Effective hole mass and formation energy: results for crystals of space group Aem2

This table holds effective hole mass and formation energy for 10 crystals of space group Aem2. The calculations used PBEsol as implemented in VASP. Mean atomic masses come from the formulas, not from the calculations.

```
crystal       hole mass (mₑ)  mean atomic mass (u)  formation energy (eV/atom)
GaInHgS4                 0.7                    73                       -0.50
ZnCdSiTe4                0.3                   102                       -0.21
CaZnSnSe4                1.8                    77                       -0.80
Li2HgSiSe4               0.9                    70                       -0.71
MgZnSnSe4                0.4                    75                       -0.64
ZnCu2GeS4                0.6                    49                       -0.48
ZnCd2HgSe2S2             0.1                    89                       -0.51
Ga2HgS4                  0.9                    67                       -0.55
AlGa3SbAsP2              0.3                    62                       -0.31
Al2Ga2SbAs2P             0.2                    62                       -0.30
```

The effective hole mass and the formation energy mostly run against each other: a larger effective hole mass usually means a lower formation energy. Compare ZnCdSiTe4 and ZnCd2HgSe2S2. ZnCdSiTe4 has a larger effective hole mass (0.3 mₑ, against 0.1 mₑ for ZnCd2HgSe2S2), but a higher formation energy (-0.21 eV/atom, against -0.51 eV/atom). For the 4 crystals that contain selenium, the formation energy averages -0.67 eV/atom. The remaining crystals average -0.39 eV/atom. ZnCdSiTe4 has the highest formation energy, at -0.21 eV/atom. CaZnSnSe4 has the lowest formation energy, at -0.80 eV/atom.